**Table of electron affinity, minimum direct gap and ionisation energy for films with (010) faces that contain silicon**

Each row is one of 13 films with (010) faces that contain silicon. The columns hold electron affinity, minimum direct gap and ionisation energy. The values come from HSE06 calculations run in VASP. Before these calculations, all structures had been relaxed with PBEsol.

| crystal | crystal structure | film | electron affinity (eV) | minimum direct gap (eV) | ionisation energy (eV) |
|---|---|---|---|---|---|
| SiGe3F(010) | – | 13 Å, H-capped, F at the surface | 6.638 | 0.9 | 7.57 |
| SnSiO4(010) | – | 9 Å, O at the surface | 5.323 | 3.8 | 9.08 |
| SiSnSeO3(010) | – | 9 Å, Se at the surface | 4.377 | 1.7 | 5.96 |
| Si2P2S(010) | Cmc2_1 | 12.5 Å | 4.078 | 2.1 | 6.02 |
| SiSnSO3(010) | – | 9 Å, S at the surface | 3.811 | 2.3 | 5.99 |
| SiO2(010) | Pna2_1 | 10.6 Å | 3.741 | 5.5 | 9.23 |
| SiGe(010) | Imm2 | 12.9 Å, H-capped | 3.624 | 1.3 | 4.73 |
| SiGe3H(010) | – | 13 Å, H-capped, H at the surface | 3.599 | 1.1 | 4.66 |
| SiGe3(010) | Imm2 | 6.5 Å, H-capped | 3.349 | 1.6 | 4.93 |
| SiGe3Sn2(010) | Cm | 8.4 Å, H-capped | 3.232 | 1.8 | 4.91 |
| SiGeSn(010) | Cm | 8.3 Å, H-capped | 3.108 | 1.9 | 5.01 |
| CaMgSi(010) | – | 9 Å, Mg at the surface | 2.766 | 0.7 | 3.46 |
| Si2Ge3Sn(010) | Cm | 4.0 Å, H-capped | 2.635 | 2.8 | 5.39 |

The electron affinity ranges from 2.635 eV for Si2Ge3Sn(010) to 6.638 eV for SiGe3F(010). The ionisation energies mostly follow the electron affinities. A crystal with a larger electron affinity usually has a higher ionisation energy. Compare SiGe3H(010) with Si2Ge3Sn(010). The electron affinity of SiGe3H(010), 3.599 eV, is larger than the 2.635 eV of Si2Ge3Sn(010). The ionisation energy of SiGe3H(010), 4.66 eV, is lower than the 5.39 eV of Si2Ge3Sn(010). This goes against the tendency.